**Calculated work function, surface energy and mean nearest-neighbour distance for films that contain niobium**

We calculated the work function, surface energy and mean nearest-neighbour distance of 8 films that contain niobium with PBE, using the unnamed code. The results are shown in the table below.

```
crystal           crystal structure    film  work function (eV)  surface energy (J/m²)  mean nearest-neighbour distance (Å)
TaNbP2(010)                    Imm2   6.7 Å               4.802                  2.607                                2.461
YNbBe2Si2(11-20)              P-3m1   5.6 Å               4.293                  1.756                                2.405
Ta2NbSi2Ge4(001)               C222  13.4 Å               4.346                  1.750                                2.636
NbAl5(10-10)                 P6_322  13.0 Å               3.953                  1.663                                2.754
ZrHfNbN3(010)                  Imm2   9.0 Å               2.465                  1.415                                2.204
LiZrNbCu(010)                  Pmm2  10.9 Å               3.889                  1.328                                2.629
NbSn2(010)                     Fddd   7.4 Å               4.066                  1.141                                2.839
HfNbO4(001)                  I4_1/a   5.2 Å               3.674                  0.797                                1.957
```

The crystal with the largest work function is TaNbP2(010) (4.802 eV), and the one with the smallest work function is ZrHfNbN3(010) (2.465 eV). Comparing any two crystals in the table, the one with the higher surface energy will usually have the larger work function too. This is a general pattern rather than a rule without exceptions. ZrHfNbN3(010) does not follow this pattern. Its surface energy of 1.415 J/m² is higher than the 1.141 J/m² of NbSn2(010), yet its work function, 2.465 eV, is smaller than that of NbSn2(010) (4.066 eV).